## Lattice parameter b and lattice parameter c calculated for crystals of space group Fmmm that contain iodine

We calculated the lattice parameter b and lattice parameter c of 8 crystals of space group Fmmm that contain iodine with PBE in VASP 6.6.1. The table gives the values.

```
crystal    b (Å)   c (Å)
CsSnPbI5  12.951  17.012
NaAlAsI   11.089  11.716
CsAuIBr2  11.647  11.907
CaBiI      9.675  11.967
InTlAsI   11.612  12.382
CsGeI2Br  11.827  15.899
CaPI       8.936  10.960
CaSbI      9.429  11.595
```

Across the table, the lattice parameter b was generally larger for crystals whose lattice parameter c was larger. Against this tendency, CaBiI had a larger lattice parameter c than NaAlAsI (11.967 Å against 11.716 Å) but a lattice parameter b that was smaller (9.675 Å against 11.089 Å). Splitting the table gave a mean lattice parameter b of 9.347 Å for the 3 crystals that contain calcium and of 11.825 Å for the rest.